## Computed electron affinity and ionisation energy of films with (110) faces that contain nitrogen

Using SIESTA with PBE, I obtained electron affinity and ionisation energy for 18 films with (110) faces that contain nitrogen. These are listed in the table. Before these calculations, I had relaxed the crystal structures with PBEsol.

| crystal | crystal structure | film | electron affinity (eV) | ionisation energy (eV) |
|---|---|---|---|---|
| Ca3BN3(110) | P4/mmm | 12.5 Å | 1.4 | 2.265 |
| NbN(110) | I4_1md | 7.1 Å | 2.3 | 2.422 |
| ScGa2N3(110) | – | 10 Å, Sc at the surface | 1.3 | 2.742 |
| YSc2N3(110) | I4/mmm | 6.9 Å | 2.8 | 2.897 |
| Y2Sc2InN5(110) | I4mm | 7.0 Å | 2.2 | 3.189 |
| Sc4AlN5(110) | I4/mmm | 8.8 Å | 3.0 | 3.355 |
| Sc3AlInN5(110) | I4mm | 8.9 Å | 2.8 | 3.613 |
| ScInN2(110) | P4/mmm | 9.1 Å | 3.5 | 3.649 |
| Sc3Ga2N5(110) | I4/mmm | 6.6 Å | 2.9 | 3.722 |
| ScAl2InN4(110) | Imma | 10.8 Å | 2.7 | 4.215 |
| Ga2InN3(110) | – | 10 Å, In at the surface | 4.3 | 4.544 |
| Li4PC2N3(110) | Amm2 | 6.0 Å | 1.6 | 4.671 |
| Al5P3N2(110) | – | 10 Å, N at the surface | 4.4 | 4.706 |
| Ti2SnBrN3(110) | P4/mmm | 4.3 Å | 4.6 | 4.952 |
| InN(110) | zinc blende | 10.6 Å | 4.6 | 5.069 |
| AlGa2N3(110) | – | 10 Å, Al at the surface | 3.6 | 5.470 |
| GaN(110) | zinc blende | 9.5 Å | 4.0 | 5.642 |
| BN(110) | zinc blende | 6.4 Å | 4.3 | 6.535 |

As a rule, the ionisation energy is higher where the electron affinity is larger, though not in every case. An exception is Sc4AlN5(110): its electron affinity (3.0 eV) is larger than that of Li4PC2N3(110) (1.6 eV), yet its ionisation energy (3.355 eV) is lower than that of Li4PC2N3(110) (4.671 eV). Likewise, Al5P3N2(110) does not follow the tendency when compared with AlGa2N3(110). With 4.4 eV it has the larger electron affinity (against 3.6 eV for AlGa2N3(110)), while its ionisation energy is lower than that of AlGa2N3(110), at 4.706 eV versus 5.470 eV.